Formation energy and shear modulus of crystals that contain cadmium

The table lists the formation energy and shear modulus of 9 crystals that contain cadmium, all calculated with MACE-MPA-0 in MACE.

```
crystal	formation energy (eV/atom)	shear modulus (GPa)
CaCd3C4O12 (P-1)	-1.7326	27.14
Cd4SiGeSn2O12 (R-3)	-1.6397	79.15
MgZn4CdO6 (P3)	-1.6943	33.90
SrCd2As2 (P-3m1)	-0.6369	25.43
Mg2CdAsP (P-4m2)	-0.3619	25.03
MgZnCd2TeSe3 (P1)	-0.7406	16.24
MgZn4CdO6 (Cm)	-1.6862	34.80
GaCd2Ni3 (P4/mmm)	-0.1191	39.93
MnZnCd2Te4 (Cm)	-0.3972	13.80
```

The shear modulus and the formation energy show no clear relation in this table. At the top of the range in formation energy stands GaCd2Ni3 with -0.1191 eV/atom. At the bottom stands CaCd3C4O12 with -1.7326 eV/atom.